This page collects calculated values of mean nearest-neighbour distance, density and band gap for 9 crystals that contain oxygen. All calculations were carried out in Quantum ESPRESSO with PBE+D2.

| crystal | structure | mean nearest-neighbour distance (Å) | density (g/cm³) | band gap (eV) |
|---|---|---|---|---|
| Sr2InPO6 | Fm-3m | 1.98 | 5.9 | 1.262 |
| Sr2VInO6 | Fm-3m | 2.09 | 5.7 | 1.661 |
| YCuO2 | P6_3/mmc | 1.93 | 5.1 | 2.763 |
| MgO | rock salt | 2.10 | 3.6 | 4.842 |
| Li7AgO4 | P-43m | 2.02 | 3.3 | 2.571 |
| SnO2 | Fd-3m | 1.92 | 2.9 | 1.498 |
| GeO2 | Fd-3m | 1.73 | 2.7 | 2.619 |
| SiO2 | P6_222 | 1.62 | 2.4 | 5.639 |
| SiO2 | Fd-3m | 1.61 | 1.9 | 5.388 |

Of all entries, SiO2 (P6_222) shows the largest band gap (5.639 eV). At the other end stands Sr2InPO6, with 1.262 eV. Taken as a whole, the entries with a larger band gap show a lower density in most cases. YCuO2 and SnO2 run counter to this tendency. YCuO2 has the larger band gap of the two, 2.763 eV against 1.498 eV, but a higher density, 5.1 g/cm³ against 2.9 g/cm³. Another exception concerns MgO and GeO2. Although the band gap of MgO (4.842 eV) is larger than that of GeO2 (2.619 eV), the density of MgO (3.6 g/cm³) is higher than that of GeO2 (2.7 g/cm³). In the sequence SiO2 (Fd-3m) 5.388 eV, GeO2 2.619 eV, SnO2 1.498 eV, where a single element descends its group, each step reduces the band gap.